The following table collects calculated values of the effective electron mass, volume per atom, minimum direct gap and elastic constant C13 for 11 crystals of four elements. Each value was obtained with PBEsol, as implemented in GPAW.

```json
[
  {"crystal": "AlGaSbAs (R3m)", "electron mass (mₑ)": 0.1, "volume per atom (Å³)": 25.8, "minimum direct gap (eV)": 0.41, "C13 (GPa)": 31.57},
  {"crystal": "MgCd2Te2Se (P3m1)", "electron mass (mₑ)": 0.1, "volume per atom (Å³)": 31.4, "minimum direct gap (eV)": 0.86, "C13 (GPa)": 28.51},
  {"crystal": "NaMgCuTe2 (P-4m2)", "electron mass (mₑ)": 0.1, "volume per atom (Å³)": 27.1, "minimum direct gap (eV)": 1.01, "C13 (GPa)": 28.25},
  {"crystal": "Mg2AlCuSe4 (I-42m)", "electron mass (mₑ)": 0.1, "volume per atom (Å³)": 23.7, "minimum direct gap (eV)": 1.37, "C13 (GPa)": 50.06},
  {"crystal": "MgZn2SeS2 (I-4m2)", "electron mass (mₑ)": 0.2, "volume per atom (Å³)": 21.3, "minimum direct gap (eV)": 1.94, "C13 (GPa)": 56.12},
  {"crystal": "Mg2AlCuS4 (I-42m)", "electron mass (mₑ)": 0.2, "volume per atom (Å³)": 20.3, "minimum direct gap (eV)": 2.04, "C13 (GPa)": 61.36},
  {"crystal": "B3BiSbAs (P3m1)", "electron mass (mₑ)": 0.3, "volume per atom (Å³)": 17.1, "minimum direct gap (eV)": 0.54, "C13 (GPa)": 36.23},
  {"crystal": "CsCuICl (P4/mmm)", "electron mass (mₑ)": 0.3, "volume per atom (Å³)": 38.7, "minimum direct gap (eV)": 0.37, "C13 (GPa)": 5.91},
  {"crystal": "Al4SeC2S (I-4)", "electron mass (mₑ)": 0.3, "volume per atom (Å³)": 15.9, "minimum direct gap (eV)": 1.36, "C13 (GPa)": 87.16},
  {"crystal": "CaTaNO2 (P4/mmm)", "electron mass (mₑ)": 0.4, "volume per atom (Å³)": 12.7, "minimum direct gap (eV)": 0.36, "C13 (GPa)": 92.81},
  {"crystal": "Mg2HfSnO6 (R3)", "electron mass (mₑ)": 0.4, "volume per atom (Å³)": 11.4, "minimum direct gap (eV)": 3.51, "C13 (GPa)": 103.95}
]
```

The elastic constant C13 ranges from 5.91 GPa for CsCuICl to 103.95 GPa for Mg2HfSnO6. The volume per atom and the elastic constant C13 tend to move in opposite directions. MgZn2SeS2 and B3BiSbAs run against this tendency. MgZn2SeS2 has the larger volume per atom (21.3 Å³ against 17.1 Å³), yet its elastic constant C13 is higher (56.12 GPa against 36.23 GPa).